### Lattice parameter a and estimated Vickers hardness for a set of crystals of space group I-4m2

For 6 crystals of space group I-4m2, the lattice parameter a and estimated Vickers hardness were calculated with PBE in the unnamed plane-wave code, and the results are collected in the table.

```json
[
  {"crystal": "AlGa4P5", "a (Å)": 3.8956, "estimated Vickers hardness (GPa)": 7.60},
  {"crystal": "AlGa4Sb5", "a (Å)": 4.4049, "estimated Vickers hardness (GPa)": 4.36},
  {"crystal": "GaIn4As5", "a (Å)": 4.3141, "estimated Vickers hardness (GPa)": 4.08},
  {"crystal": "In3AsP2", "a (Å)": 4.2698, "estimated Vickers hardness (GPa)": 4.32},
  {"crystal": "GaIn4P5", "a (Å)": 4.1466, "estimated Vickers hardness (GPa)": 5.12},
  {"crystal": "AlGa4As5", "a (Å)": 4.0633, "estimated Vickers hardness (GPa)": 6.13}
]
```

Crystals with a higher estimated Vickers hardness tend to have a smaller lattice parameter a. One counterexample is AlGa4Sb5, whose estimated Vickers hardness of 4.36 GPa is higher than that of GaIn4As5 (4.08 GPa), although its lattice parameter a, 4.4049 Å, is larger than the 4.3141 Å of GaIn4As5. Among these crystals, the estimated Vickers hardness is highest for AlGa4P5 and lowest for GaIn4As5, at 7.60 GPa and 4.08 GPa respectively.